# Computed volume per atom and maximum atomic spin moment for crystals of three elements

For 11 crystals of three elements, the volume per atom and maximum atomic spin moment given below were calculated with PBE in VASP.

```
crystal             volume per atom (Å³)  max. spin moment of an atom (μB)
La5Ga11Ni6 (Cmmm)                  18.62                              0.00
BaNi9P5 (P6_3/mmc)                 13.31                              0.00
Hf4NiP (P4/mcc)                    17.92                              0.00
La2Zn8Co (P4/mmm)                  20.55                              0.82
ScMnB4 (Pbam)                       8.76                              0.89
ZnFe6Ge (P2/m)                     12.28                              2.48
HfFePd (P-62c)                     16.52                              2.52
Mn3SnN (R-3m)                      12.65                              2.64
SrMnS3 (P6_3mc)                    20.93                              2.77
FeNi2Hg3 (Fd-3m)                   16.52                              2.97
Mn6CoPt5 (Pmmm)                    14.57                              3.84
```

Splitting the table into the 4 crystals that contain nickel and the rest gives a mean maximum atomic spin moment of 0.74 μB for the first group and 2.28 μB for the second. Across the table, the volume per atom varies without evident dependence on the maximum atomic spin moment. Calculated with PBE, volumes are usually slightly above measured values and densities slightly below.